Work function, density of states near the Fermi level and mean nearest-neighbour distance for films that contain germanium: calculated values

Here we have 14 films that contain germanium. Their work function, density of states near the Fermi level and mean nearest-neighbour distance were computed with PBEsol, using VASP.

```
crystal            crystal structure                    film  work function (eV)  DOS within 0.2 eV of the Fermi level (states/eV per atom)  mean nearest-neighbour distance (Å)
Lu2Al2SiGe(100)                 Imm2                   4.0 Å                 3.8                                                      0.797                                 2.61
Ni2Pt2SiGe(11-20)               P3m1                   3.9 Å                 5.1                                                      0.678                                 2.32
Hf2Ge(101)                    I4/mcm                  10.2 Å                 3.6                                                      0.656                                 2.73
TaSiGe(0001)                  P3_212                  13.3 Å                 4.4                                                      0.625                                 2.60
NbWSi2Ge2(100)                     –  8 Å, Ge at the surface                 4.4                                                      0.589                                 2.61
NiGe(100)                       Pnma                   7.9 Å                 4.7                                                      0.560                                 2.35
Ge2Sn(100)                         –  9 Å, Ge at the surface                 4.4                                                      0.546                                 2.88
MoSiGe(110)                     I4mm                  11.5 Å                 4.3                                                      0.541                                 2.57
Ba2Si3Ge(010)                   Imm2                   4.7 Å                 2.3                                                      0.530                                 2.65
Ti2SiGe(010)                    Cmmm                   4.3 Å                 3.7                                                      0.522                                 2.61
LaMgAl4Ge4(11-20)                  –  8 Å, Mg at the surface                 4.1                                                      0.489                                 2.61
MoGe2(100)                      Pnma                  12.6 Å                 4.8                                                      0.487                                 2.57
MnAlGe(001)                   P4/nmm                   5.8 Å                 4.7                                                      0.443                                 2.60
Ni2SiGe(010)                  Pmn2_1                  10.5 Å                 4.7                                                      0.429                                 2.30
```

Looking at the density of states near the Fermi level, Lu2Al2SiGe(100) sits at the top with 0.797 states/eV per atom, while Ni2SiGe(010) is at the bottom with 0.429 states/eV per atom. There is no obvious pattern linking the density of states near the Fermi level to the mean nearest-neighbour distance in these results.